# Calculated static permittivity, density, effective electron mass and electronic permittivity of crystals that contain nitrogen

Each of the 6 crystals that contain nitrogen below was calculated with r2SCAN in the unnamed plane-wave code, and the table gives the resulting static permittivity, density, effective electron mass and electronic permittivity.

\begin{tabular}{lrrrrr}
\hline
crystal & structure & static relative permittivity & density (g/cm³) & electron mass (mₑ) & electronic relative permittivity \\
\hline
Mg4Si2GeSnN8 & P1 & 8.87 & 4.07 & 0.32 & 4.55 \\
AlGa2AsN2 & C222\_1 & 12.66 & 5.22 & 0.15 & 7.73 \\
GaAl3N4 & P-43m & 8.42 & 4.03 & 0.46 & 4.53 \\
ScAl2N3 & P6\_3mc & 10.13 & 3.34 & 0.90 & 5.06 \\
AlGa5N6 & P3m1 & 9.56 & 5.67 & 0.21 & 5.19 \\
ScAl3N4 & Pm-3m & 34.33 & 4.11 & 0.41 & 5.96 \\
\hline
\end{tabular}

Crystals with a higher density mostly have a smaller effective electron mass, though not in every case. One case against the tendency: AlGa5N6 has a density of 5.67 g/cm³ and AlGa2AsN2 one of 5.22 g/cm³, but the effective electron mass of AlGa5N6 (0.21 mₑ) is larger than that of AlGa2AsN2 (0.15 mₑ). The mean density is 4.97 g/cm³ for the 3 crystals that contain gallium and 3.84 g/cm³ for those that do not. The density ranges from 3.34 g/cm³ for ScAl2N3 up to 5.67 g/cm³ for AlGa5N6.